Point defects in crystals that contain niobium: change in volume per atom and distance to the site's neighbours

This table covers 8 point defects in crystals that contain niobium. Its columns hold the change in volume per atom and distance to the site's neighbours, which we obtain from PBE+D3(BJ) calculations in the unnamed code.

```json
[
  {"crystal": "NbWTeSe3", "crystal structure": "P3m1", "defect": "I-doped, cell of 24 atoms", "change in volume (%)": 2.0, "mean distance to neighbours (Å)": 2.810},
  {"crystal": "NaLiNb2Br12", "crystal structure": "Pc", "defect": "Te-doped, cell of 32 atoms", "change in volume (%)": 1.3, "mean distance to neighbours (Å)": 2.668},
  {"crystal": "HfNbSnS6", "crystal structure": "P3m1", "defect": "Se-doped, cell of 36 atoms", "change in volume (%)": 0.6, "mean distance to neighbours (Å)": 2.641},
  {"crystal": "NbWS4", "crystal structure": "P-6m2", "defect": "Sc-doped, cell of 24 atoms", "change in volume (%)": 1.6, "mean distance to neighbours (Å)": 2.506},
  {"crystal": "NbW2Se2S4", "crystal structure": "Cm", "defect": "25% Al", "change in volume (%)": 2.2, "mean distance to neighbours (Å)": 2.504},
  {"crystal": "NbMoSe4", "crystal structure": "Pmma", "defect": "S-doped, cell of 24 atoms", "change in volume (%)": -0.6, "mean distance to neighbours (Å)": 2.428},
  {"crystal": "NbMo3S8", "crystal structure": "Pmm2", "defect": "6.25% P", "change in volume (%)": -0.8, "mean distance to neighbours (Å)": 2.422},
  {"crystal": "NbWO4", "crystal structure": "P-6m2", "defect": "Al-doped, cell of 24 atoms", "change in volume (%)": -1.5, "mean distance to neighbours (Å)": 1.965}
]
```

On the whole, the crystals with the larger change in volume per atom also have the larger distance to the site's neighbours. Compare NbW2Se2S4 with 25% Al and Te-doped NaLiNb2Br12. The change in volume per atom of NbW2Se2S4 with 25% Al is larger, 2.2 % against 1.3 %, but its distance to the site's neighbours is smaller: 2.504 Å against 2.668 Å. NbW2Se2S4 with 25% Al has the largest change in volume per atom in the table, 2.2 %, and Al-doped NbWO4 has the smallest change in volume per atom, -1.5 %.